**Calculated volume per atom and band gap on the k-point mesh for crystals that contain potassium**

For 9 crystals that contain potassium we calculated volume per atom and band gap on the k-point mesh with PBE+U, using VASP 6.6.1, and collected the results in the table. Zero stands for any gap under 0.1 eV.

| crystal | volume per atom (Å³) | gap on the k-point mesh (eV) |
|---|---|---|
| KBa3V4O12 (Pmmm) | 12.44 | 0.00 |
| CsKVF5 (C2/m) | 18.24 | 2.63 |
| K2VNiF8 (P2/c) | 15.10 | 1.52 |
| K6TiCr2F18 (P321) | 19.26 | 1.99 |
| K2LiMnF6 (I4/mmm) | 13.56 | 1.46 |
| K2NaCr8O17 (Cm) | 12.52 | 0.00 |
| KBa2V3O9 (P-3m1) | 12.36 | 0.44 |
| KZnCoF6 (C2/m) | 15.49 | 1.40 |
| K2Zn4Co2O7 (Pnnm) | 13.66 | 0.82 |

The volume per atom and the band gap on the k-point mesh tend to rise together: a larger volume per atom usually comes with a larger band gap on the k-point mesh. K2NaCr8O17 and KBa2V3O9 go against this. The volume per atom is 12.52 Å³ for K2NaCr8O17 and 12.36 Å³ for KBa2V3O9, while the band gap on the k-point mesh is 0.00 eV for K2NaCr8O17 and 0.44 eV for KBa2V3O9, so K2NaCr8O17 has the smaller band gap on the k-point mesh despite its larger volume per atom. A mean band gap on the k-point mesh of 0.32 eV holds for the 4 crystals that contain oxygen, compared with 1.80 eV for the others.